Results for crystals of two elements: mean nearest-neighbour distance, formation energy and density

Below: mean nearest-neighbour distance, formation energy and density for 13 crystals of two elements, as calculated with revPBE in SIESTA. The column for mean atomic mass came from the chemical formula alone, not from any calculation. Compared with measurement, revPBE usually gives slightly larger volumes and thus slightly smaller densities.

| crystal | structure | mean atomic mass (u) | mean nearest-neighbour distance (Å) | formation energy (eV/atom) | density (g/cm³) |
|---|---|---|---|---|---|
| B4C | R-3m | 11.1 | 1.63 | -0.0465 | 2.4 |
| V3N5 | Cmcm | 27.9 | 1.86 | -0.6678 | 4.3 |
| Na2Zn | I4/mcm | 37.1 | 3.07 | 0.0605 | 2.2 |
| ZnS | rock salt | 48.7 | 2.59 | -0.4909 | 4.7 |
| Sn3N4 | P6_3/m | 58.9 | 2.08 | 0.4199 | 5.5 |
| TiGe | P4/nmm | 60.2 | 2.60 | -0.3882 | 5.8 |
| HfO2 | P3_121 | 70.2 | 1.96 | -3.2396 | 4.7 |
| TiAg | P4/nmm | 77.9 | 2.82 | -0.0496 | 7.4 |
| PtRu2 | C2/c | 132.4 | 2.71 | 0.0291 | 15.1 |
| YHg | CsCl type | 144.7 | 3.20 | -0.8460 | 9.6 |
| CaTl3 | Cu3Au type | 163.3 | 3.53 | -0.2151 | 8.8 |
| CaPt5 | P6/mmm | 169.2 | 2.78 | -0.5375 | 14.9 |
| LaBi | rock salt | 173.9 | 3.36 | -1.0479 | 7.6 |

A larger mean nearest-neighbour distance tended to go with a higher mean atomic mass in this table. One case ran the other way: Na2Zn, with the larger mean nearest-neighbour distance (3.07 Å against 1.96 Å for HfO2), had a mean atomic mass of 37.1 u, lower than the 70.2 u of HfO2. The mean nearest-neighbour distance was largest for CaTl3 (3.53 Å) and smallest for B4C (1.63 Å).